Crystals of space group P2 compared by mean nearest-neighbour distance, formation energy and effective electron mass

Below are PBE values of mean nearest-neighbour distance, formation energy and effective electron mass for 8 crystals of space group P2, obtained with VASP. The mean atomic mass is not a calculated result but follows from the formula.

| crystal | mean nearest-neighbour distance (Å) | mean atomic mass (u) | formation energy (eV/atom) | electron mass (mₑ) |
|---|---|---|---|---|
| HfSi2GeO8 | 1.833 | 36 | -2.4570 | 0.5 |
| ZrSiO4 | 1.723 | 31 | -3.0168 | 0.6 |
| Zr3SiGe2O12 | 1.778 | 36 | -2.6179 | 0.7 |
| ZrSiGePbO8 | 1.903 | 44 | -1.9782 | 0.3 |
| SiGe2Sn3O12 | 1.784 | 40 | -1.6570 | 0.4 |
| HfTa2ZnO8 | 1.964 | 61 | -2.7992 | 1.5 |
| Na6BiSbO8 | 2.165 | 37 | -1.5273 | 0.4 |
| HfSiSnO6 | 1.770 | 47 | -2.4637 | 0.9 |

- A higher formation energy tends to go with a smaller effective electron mass.
- One departure: HfSiSnO6 exceeds ZrSiO4 in formation energy (-2.4637 eV/atom against -3.0168 eV/atom), while its effective electron mass of 0.9 mₑ is larger than the 0.6 mₑ of ZrSiO4.
- Averaged over the 3 crystals that contain hafnium, the effective electron mass is 1.0 mₑ. The remaining crystals average 0.5 mₑ.

Whether every one of these crystals can be made is not shown by these calculations. Some exist only on paper.